Calculated net spin moment per atom and band gap: crystals that contain chlorine

The net spin moment per atom and band gap in the following table are calculated values. They were obtained with LDA in GPAW 26.7.0 for 8 crystals that contain chlorine. For the structure relaxation, r2SCAN+rVV10 was used, which is not the method behind the values shown here. You do not need a calculation for the mean atomic mass: it is determined by the formula alone.

| crystal | structure | net moment per atom (μB) | mean atomic mass (u) | band gap (eV) |
|---|---|---|---|---|
| CrCl3 | R-3 | 0.75 | 39.6 | 1.4 |
| NiIClO8 | R3 | 0.18 | 31.7 | 1.0 |
| Re2S4Cl5 | P1 | 0.09 | 61.6 | 0.4 |
| Re2Cl5O4 | P1 | 0.09 | 55.8 | 0.4 |
| Re2Se4Cl5 | P1 | 0.09 | 78.7 | 0.4 |
| ReTe2Cl12 | P-1 | 0.20 | 57.8 | 0.4 |
| FeCl2 | CdI2 type | 0.00 | 42.2 | 0.0 |
| ReCl6 | R-3 | 0.05 | 57.0 | 0.0 |

In most cases, the crystals whose net spin moment per atom is larger are also those whose band gap is larger. One exception is ReTe2Cl12, whose net spin moment per atom of 0.20 μB is larger than the 0.18 μB of NiIClO8, whilst its band gap, 0.4 eV, is smaller than 1.0 eV.